Here the Debye temperature and longitudinal speed of sound of 6 crystals of space group R-3m that contain rhodium are shown. Each value was calculated in VASP, with PBEsol as the method.

| crystal | elastic Debye temperature (K) | longitudinal speed of sound (km/s) |
|---|---|---|
| NaRhO2 | 510 | 6.0 |
| Rh | 463 | 6.2 |
| LiRhO2 | 452 | 5.6 |
| Hf2Al3Rh | 411 | 5.5 |
| CuRhO2 | 378 | 5.9 |
| RhPb | 201 | 3.6 |

Of all crystals in the table, NaRhO2 has the highest Debye temperature, 510 K, while RhPb has the lowest Debye temperature, 201 K. In general, the Debye temperature tends to be higher where the longitudinal speed of sound is higher. This is a tendency, not a strict rule. An exception to this tendency is formed by Rh and NaRhO2. The longitudinal speed of sound of Rh is higher (6.2 km/s against 6.0 km/s), yet its Debye temperature (463 K) is lower than that of NaRhO2 (510 K).